# Table of work function and surface energy for films with (100) faces

This table lists the work function and surface energy of 14 films with (100) faces, as calculated with PBE in VASP 6.6.1.

| crystal | crystal structure | film | work function (eV) | surface energy (J/m²) |
|---|---|---|---|---|
| Li2NiAuO4(100) | I-4m2 | 4.3 Å | 5.4 | 0.4 |
| InAg(100) | C2/m | 7.3 Å | 4.1 | 0.5 |
| AlCu(100) | C2/m | 8.6 Å | 4.4 | 0.8 |
| Ti2NiSn(100) | Ama2 | 9.1 Å | 4.2 | 1.2 |
| AlCuAg(100) | I4mm | 14.2 Å | 4.1 | 1.2 |
| CoNi2Si6(100) | I4/mmm | 3.8 Å | 4.5 | 1.4 |
| TiGa3(100) | I4/mmm | 7.6 Å | 4.3 | 1.4 |
| TiIrSi2(100) | Pmn2_1 | 3.9 Å | 4.7 | 1.5 |
| TiSi(100) | Cmmm | 3.7 Å | 3.7 | 1.6 |
| Al2GaPtRu2(100) | Cmmm | 6.4 Å | 4.8 | 1.9 |
| NbNi3(100) | I4/mmm | 5.5 Å | 4.4 | 2.5 |
| TiVCo2Si2(100) | Pmn2_1 | 7.2 Å | 4.5 | 2.8 |
| TaNbC2(100) | C2/m | 15.9 Å | 3.9 | 3.2 |
| Ta6SiC5(100) | C2/m | 4.9 Å | 4.1 | 3.2 |

Of all entries, Li2NiAuO4(100) has the largest work function, at 5.4 eV, and TiSi(100) the smallest, at 3.7 eV. In these data, work function and surface energy do not appear to be related in any clear way.